Crystals of two elements, calculated elastic constant C44 and Fermi velocity

The table lists elastic constant C44 and Fermi velocity for 9 crystals of two elements, calculated with PBEsol in the unnamed plane-wave code.

| crystal | C44 (GPa) | mean Fermi velocity (×10⁵ m/s) |
|---|---|---|
| NiSn2 (P-3m1) | 35.25 | 9.05 |
| TaCo (CsCl type) | 73.73 | 2.61 |
| Cr2Al (I4/mmm) | 87.98 | 2.70 |
| LaI (NiAs type) | 56.95 | 3.82 |
| ZnPt (P4/mmm) | 89.28 | 11.41 |
| CaPd (CsCl type) | 30.20 | 6.43 |
| CuO (P4_2/mmc) | 10.49 | 2.97 |
| TiAs (rock salt) | 41.12 | 4.50 |
| HfAl2 (P6/mmm) | 85.96 | 5.90 |

Elastic constant C44 ranges from 10.49 GPa for CuO to 89.28 GPa for ZnPt. Here elastic constant C44 says little about Fermi velocity.